Each row is one of 10 crystals that contain magnesium, with its calculated band gap, mean nearest-neighbour distance and density. The method was PBE, and the program was SIESTA.

```
crystal              band gap (eV)  mean nearest-neighbour distance (Å)  density (g/cm³)
MgHg3O4 (P3m1)               0.000                               2.1498            8.592
MgCdW2O8 (P2)                2.986                               1.9121            7.125
SrMgCuBi2 (P3m1)             0.000                               2.9564            6.566
MgIrSb2 (R3m)                0.000                               2.6251            6.318
MgZnSn2O6 (Cm)               1.320                               2.0295            5.501
BaLi2MgP2O8 (P-3)            5.571                               1.7635            3.753
Mg3Cd (P6_3/mmc)             0.000                               3.1042            3.570
MgSc4ZnN4F4 (F-43m)          1.877                               2.0724            3.564
SrLi2MgP2O8 (P-3)            5.548                               1.7480            3.374
Mg2TeS (P3m1)                1.500                               2.5756            2.982
```

Band gap and mean nearest-neighbour distance run in opposite directions, as a rule. A larger band gap mostly comes with a smaller mean nearest-neighbour distance. Exceptions exist. Take BaLi2MgP2O8: its band gap, 5.571 eV, is larger than that of SrLi2MgP2O8, 5.548 eV. Yet its mean nearest-neighbour distance, 1.7635 Å, is larger than that of SrLi2MgP2O8, 1.7480 Å.